### Results for point defects in crystals that contain arsenic: outward shift of the neighbours and maximum shift of a host atom

In the table I have put together the outward shift of the neighbours and maximum shift of a host atom of 14 point defects in crystals that contain arsenic. I calculated every value myself in UPET at the PET-OMat-S level.

```
crystal       crystal structure                                                                      defect  mean outward shift of neighbours (Å)  max. shift of a host atom (Å)
Al2Ga3Sb3As2                R3m                        Ga vacancy (next to 1 As and 3 Sb), cell of 29 atoms                                 -0.31                          0.329
Al6Sb2As3P                   Cm                                  As vacancy (site 3 of 3), cell of 35 atoms                                 -0.14                          0.431
Al4As3P                    Pmm2                                                 P vacancy, cell of 31 atoms                                 -0.11                          0.215
AlGa2As3                   P3m1        Al vacancy, +3% biaxial strain in the (0001) plane, cell of 23 atoms                                 -0.07                          0.244
In4SbAsP2                    Pm                                          P-on-As antisite, cell of 32 atoms                                 -0.07                          0.073
BeSnAs2                   I-42d                                         As-on-Sn antisite, cell of 32 atoms                                 -0.05                          0.053
AlGaSbAs                   P3m1                                         Al-on-As antisite, cell of 36 atoms                                  0.01                          0.094
Al2AsP                      R3m                   P-on-Al antisite (next to 1 As and 3 P), cell of 28 atoms                                  0.06                          0.077
GaAs                zinc blende                                         As-on-Ga antisite, cell of 54 atoms                                  0.10                          0.104
In3Sb2As                   P3m1                                         Sb-on-As antisite, cell of 24 atoms                                  0.12                          0.165
Ga2InSbAs2                 Imm2  In-on-Ga antisite, −1% biaxial strain in the (001) plane, cell of 30 atoms                                  0.14                          0.143
Ga6Sb2AsP3                   Pm                            Sb-on-P antisite (site 3 of 3), cell of 24 atoms                                  0.18                          0.237
TaNbAs2O10                   Pm                                  O vacancy (site 1 of 10), cell of 27 atoms                                  0.23                          1.675
AlInSbAs                   Pmm2                                         Sb-on-Al antisite, cell of 32 atoms                                  0.24                          0.367
```

I also checked whether the outward shift of the neighbours depends on the maximum shift of a host atom, but the values in the table show no clear link. Of all the crystals in the table, the O vacancy in TaNbAs2O10 has the largest maximum shift of a host atom (1.675 Å) and the As-on-Sn antisite in BeSnAs2 the smallest (0.053 Å).